Elastic constant C33, formation energy and band gap of crystals of four elements

The table lists elastic constant C33, formation energy and band gap for 10 crystals of four elements. All values were calculated with PBEsol in CP2K 2026.2.

| crystal | C33 (GPa) | formation energy (eV/atom) | band gap (eV) |
|---|---|---|---|
| GeSnTeSe (P4/mmm) | 151.70 | -0.2046 | 0.000 |
| Ca3La3CdPb (R-3m) | 62.78 | -0.2105 | 0.000 |
| BaPd2SbP (P4mm) | 67.33 | -0.6637 | 0.000 |
| BaPd2GeP (P4mm) | 114.82 | -0.6685 | 0.000 |
| AlInSbP (P3m1) | 114.93 | -0.1326 | 0.000 |
| BaTaPO2 (P4/mmm) | 269.78 | -2.0405 | 0.000 |
| BaTaAsO2 (P4/mmm) | 245.55 | -1.8861 | 0.000 |
| BaTaNO2 (P4/mmm) | 437.13 | -2.5152 | 0.294 |
| GePbTeS (R3m) | 54.34 | -0.3260 | 0.428 |
| CaTaNO2 (P4/mmm) | 449.71 | -2.4907 | 0.465 |

For elastic constant C33, the top value is 449.71 GPa, for CaTaNO2. The bottom value is 54.34 GPa, for GePbTeS. A higher formation energy mostly goes with a lower elastic constant C33 in this table. GeSnTeSe goes against this: its formation energy is higher than that of BaPd2SbP (-0.2046 eV/atom against -0.6637 eV/atom), yet its elastic constant C33 is higher (151.70 GPa against 67.33 GPa). AlInSbP and GePbTeS also break the trend. AlInSbP has the higher formation energy (-0.1326 eV/atom against -0.3260 eV/atom), but its elastic constant C33 of 114.93 GPa is higher than the 54.34 GPa of GePbTeS. Down one group: BaTaNO2 437.13 GPa, BaTaPO2 269.78 GPa, BaTaAsO2 245.55 GPa. The elastic constant C33 falls at each step.